## Crystals of four elements, density of states near the Fermi level and mean nearest-neighbour distance

The table lists density of states near the Fermi level and mean nearest-neighbour distance for 10 crystals of four elements, calculated with r2SCAN+rVV10 in VASP. The column of mean atomic mass follows directly from each formula.

| crystal | structure | mean atomic mass (u) | DOS within 0.2 eV of the Fermi level (states/eV per atom) | mean nearest-neighbour distance (Å) |
|---|---|---|---|---|
| Ga3InSb3As | P3m1 | 96 | 0.04 | 2.604 |
| Sr2NbFeO6 | P4/mmm | 42 | 0.14 | 2.105 |
| AlAgSb2Te5 | P3m1 | 113 | 0.19 | 2.924 |
| Ba2HfTaO6 | Fm-3m | 73 | 0.20 | 2.213 |
| TaPt2Se4S2 | P3m1 | 106 | 0.26 | 2.490 |
| VSn2Se5S | Cm | 79 | 0.28 | 2.499 |
| AlPd3Bi2Cl2 | I-4m2 | 104 | 0.29 | 2.698 |
| Al3AsSeS2 | Cm | 43 | 0.38 | 2.309 |
| InBSbAs | Pmm2 | 81 | 0.45 | 2.280 |
| NbWTe2S2 | P-6m2 | 99 | 0.77 | 2.618 |

Density of states near the Fermi level ranges from 0.04 states/eV per atom for Ga3InSb3As to 0.77 states/eV per atom for NbWTe2S2. In this table, density of states near the Fermi level does not follow mean nearest-neighbour distance in any clear way.